**Results for crystals that contain bismuth: formation energy, maximum zone-centre phonon frequency without LO shift and minimum optical phonon frequency**

Here are the formation energy, maximum zone-centre phonon frequency without LO shift and minimum optical phonon frequency I got for 8 crystals that contain bismuth. All values were calculated in MACE with MACE-MPA-0.

\begin{tabular}{lrrrr}
\hline
crystal & structure & formation energy (eV/atom) & max. phonon at Γ, no LO shift (cm⁻¹) & min. optical phonon at Γ (cm⁻¹) \\
\hline
SnBi2Te2S2 & I-4m2 & -0.1509 & 226.2 & -176.35 \\
KZr2BiO6 & P4/mmm & -2.6183 & 769.6 & -174.31 \\
K2TaBiO6 & P4/mmm & -2.0047 & 690.1 & -154.17 \\
TaPb2BiO6 & Pmm2 & -1.8587 & 790.9 & -116.72 \\
TlBiTeSe & C2/m & -0.3989 & 137.0 & 31.86 \\
NaLaBi & I4/mmm & -0.4954 & 127.2 & 49.29 \\
ZnGeBi2O6 & R3 & -1.5227 & 602.4 & 83.22 \\
Li2BiPO6 & R3 & -1.7419 & 656.9 & 107.76 \\
\hline
\end{tabular}

The maximum zone-centre phonon frequency without LO shift ranged from 127.2 cm⁻¹ for NaLaBi up to 790.9 cm⁻¹ for TaPb2BiO6. There was a general tendency for a higher formation energy to go with a lower maximum zone-centre phonon frequency without LO shift. This did not hold for SnBi2Te2S2 compared with NaLaBi. With a higher formation energy of -0.1509 eV/atom against -0.4954 eV/atom, SnBi2Te2S2 still had a higher maximum zone-centre phonon frequency without LO shift, 226.2 cm⁻¹ against 127.2 cm⁻¹. For the 5 crystals that contain oxygen, the maximum zone-centre phonon frequency without LO shift averaged 702.0 cm⁻¹, compared with 163.5 cm⁻¹ for the remaining ones.

Negative entries in the phonon frequency table were imaginary frequencies. Where they appeared, the structure was not stable in the form that was computed.